The density, formation energy and volume per atom listed here for 15 crystals of space group R3m that contain nitrogen are calculated values (r2SCAN, VASP). Mean atomic masses come from the chemical formulas, not from the calculations.

| crystal | density (g/cm³) | formation energy (eV/atom) | volume per atom (Å³) | mean atomic mass (u) |
|---|---|---|---|---|
| ZrHf2N2 | 11.28 | -1.675 | 14.024 | 95.24 |
| In4As2PN | 5.57 | -0.153 | 24.386 | 81.76 |
| ZnCuIN | 6.59 | 0.381 | 17.007 | 67.46 |
| ZrHf2Ti2N5 | 9.40 | -1.954 | 10.850 | 61.40 |
| Ga4As2PN | 5.12 | -0.286 | 19.203 | 59.21 |
| In5B2N7 | 6.36 | 0.084 | 12.934 | 49.55 |
| TiRuCN | 7.16 | -0.557 | 10.146 | 43.74 |
| AlGa6P4N3 | 4.46 | -0.381 | 16.255 | 43.66 |
| AlGa4P3N2 | 4.34 | -0.445 | 16.343 | 42.68 |
| Ti3Mo2C2N3 | 6.69 | -1.011 | 9.961 | 40.15 |
| YSc2Ga2N5 | 5.72 | -1.288 | 11.273 | 38.83 |
| Al4As2PN | 3.32 | -0.600 | 18.902 | 37.84 |
| Sc2AlGa2N5 | 5.42 | -1.206 | 10.008 | 32.64 |
| Al3B2As2N3 | 3.87 | -0.525 | 12.649 | 29.44 |
| Al5B2N7 | 3.29 | -1.314 | 9.175 | 18.18 |

In this table, a higher mean atomic mass usually comes with a higher density. The tendency fails for In4As2PN compared with TiRuCN. Its mean atomic mass is higher (81.76 u against 43.74 u), but its density is lower (5.57 g/cm³ against 7.16 g/cm³). The lower density of In4As2PN despite its heavier atoms comes from the room they occupy: 24.386 Å³ per atom, against 10.146 Å³ for TiRuCN. A further exception is Ga4As2PN compared with Ti3Mo2C2N3. The mean atomic mass of Ga4As2PN (59.21 u) is higher than that of Ti3Mo2C2N3 (40.15 u), but its density (5.12 g/cm³) is lower than that of Ti3Mo2C2N3 (6.69 g/cm³). Although its atoms are heavier, Ga4As2PN is less dense than Ti3Mo2C2N3. The reason is the volume per atom, 19.203 Å³ for Ga4As2PN against 9.961 Å³ for Ti3Mo2C2N3, since density is mean atomic mass over volume per atom. Going down the group in Al4As2PN 3.32 g/cm³, Ga4As2PN 5.12 g/cm³, In4As2PN 5.57 g/cm³, each substitution increases the density. Of all entries, ZrHf2N2 reaches the highest density, 11.28 g/cm³, while Al5B2N7 has the lowest density, 3.29 g/cm³. Mean density: 4.12 g/cm³ for the 6 crystals that contain aluminium, 7.10 g/cm³ for the remaining ones.